# A comparison of volume per atom and elastic constant C33 among crystals that contain nitrogen

For each of 17 crystals that contain nitrogen, we calculated the volume per atom and elastic constant C33 with SevenNet-l3i5, using SevenNet 0.13.0.

```
crystal     structure  volume per atom (Å³)  C33 (GPa)
Cs2Zn3N2O      P6/mmm                29.291       21.7
In3AsN2          P3m1                19.692      155.9
Al2PN            P3m1                14.693      201.3
Y2ScInN4       I4/mmm                13.683      246.4
YSc2N3         I4/mmm                12.731      333.0
Sc2InN3        I4/mmm                12.031      302.9
YSc2AlN4       I4/mmm                11.765      413.0
HfMoN2          P-6m2                11.156      542.0
Ta4Ru2C3N3      P-62m                11.031      496.3
Ta5MoN6         P-31m                10.845      800.5
MgSiN2          I-42d                10.805      204.2
Si3N4          P6_3/m                10.614      499.2
WMoN2           P-3m1                10.296      617.8
TaW2N3          P-3m1                10.167      653.2
TaNbVN3          P3m1                10.110      526.0
TaCr2MoCN3       P3m1                 9.786      602.2
HfTi4V2N7         R3m                 9.640      445.8
```

The largest volume per atom in the table, 29.291 Å³, is found for Cs2Zn3N2O. At the other end, HfTi4V2N7 has the smallest volume per atom, 9.640 Å³. There is a general trend for the volume per atom to fall as the elastic constant C33 rises, although it does not hold for every crystal. Ta5MoN6 goes against the trend when set beside HfTi4V2N7. Its elastic constant C33 is higher, 800.5 GPa against 445.8 GPa, while its volume per atom is larger, 10.845 Å³ against 9.640 Å³.